I ran 9 crystals of space group R-3m that contain fluorine through VASP at the PBEsol level. The table gives their static permittivity, formation energy and elastic constant C33.

| crystal | static relative permittivity | formation energy (eV/atom) | C33 (GPa) |
|---|---|---|---|
| CaPbF4 | 15.45 | -3.143 | 122.69 |
| LaOF | 14.37 | -3.930 | 180.30 |
| YOF | 12.84 | -3.977 | 208.52 |
| CsNaF2 | 9.58 | -2.593 | 57.11 |
| Cs2HF | 9.54 | -1.434 | 25.75 |
| NaAgF2 | 9.41 | -1.790 | 104.49 |
| KLuF4 | 8.65 | -3.758 | 86.09 |
| KYF4 | 8.36 | -3.733 | 72.78 |
| AgHF2 | 7.23 | -1.275 | 71.82 |

Of all these crystals, YOF has the highest elastic constant C33 and Cs2HF the lowest. The values are 208.52 GPa and 25.75 GPa. There is a rough inverse trend. A higher elastic constant C33 mostly comes with a lower formation energy. It doesn't hold for every pair. CaPbF4 has an elastic constant C33 of 122.69 GPa and KLuF4 one of 86.09 GPa. Still, the formation energy of CaPbF4 (-3.143 eV/atom) is higher than that of KLuF4 (-3.758 eV/atom).